### Table of mean nearest-neighbour distance and density for crystals of space group C2/m

The mean nearest-neighbour distance and density in this table belong to 18 crystals of space group C2/m and result from calculations with PET-OMat-S in UPET. You do not need a calculation for the mean atomic mass, since the formula already gives it.

```
crystal     mean nearest-neighbour distance (Å)  density (g/cm³)  mean atomic mass (u)
LiCrS2                                     2.47              3.2                    31
Cs2BrCl                                    3.59              3.3                    95
SiO2                                       1.70              3.6                    20
NaVO2                                      2.16              4.0                    26
Sc3Al2InN6                                 2.13              5.0                    32
MnSnSb2O8                                  1.93              5.1                    45
CaLa5                                      3.70              5.4                   122
Ge2SnSe3                                   2.82              5.7                    83
Ge4Sn3Te7                                  3.02              6.2                   110
VCr2Te4                                    2.75              6.5                    95
FeCo2Se4                                   2.40              6.9                    70
Ti3NbMn4                                   2.58              7.0                    57
NbW2Si6                                    2.64              8.3                    70
Fe3Ni4                                     2.48              8.5                    57
Zr2Hf3                                     3.14             10.5                   144
ZrHf2C3                                    2.32             10.5                    81
Ru2Mo                                      2.64             11.4                    99
HfTa2CrW2                                  2.72             15.4                   160
```

The mean nearest-neighbour distance ranges from 1.70 Å for SiO2 up to 3.70 Å for CaLa5. In general, a larger mean nearest-neighbour distance goes with a higher mean atomic mass in this table. Compare Cs2BrCl and HfTa2CrW2: the mean nearest-neighbour distance is 3.59 Å for Cs2BrCl and 2.72 Å for HfTa2CrW2, while the mean atomic mass is 95 u and 160 u. So Cs2BrCl has the larger mean nearest-neighbour distance but a lower mean atomic mass. The mean nearest-neighbour distance is 2.75 Å for VCr2Te4 and 2.72 Å for HfTa2CrW2, almost equal. The mean atomic mass, however, is 95 u for VCr2Te4 and 160 u for HfTa2CrW2.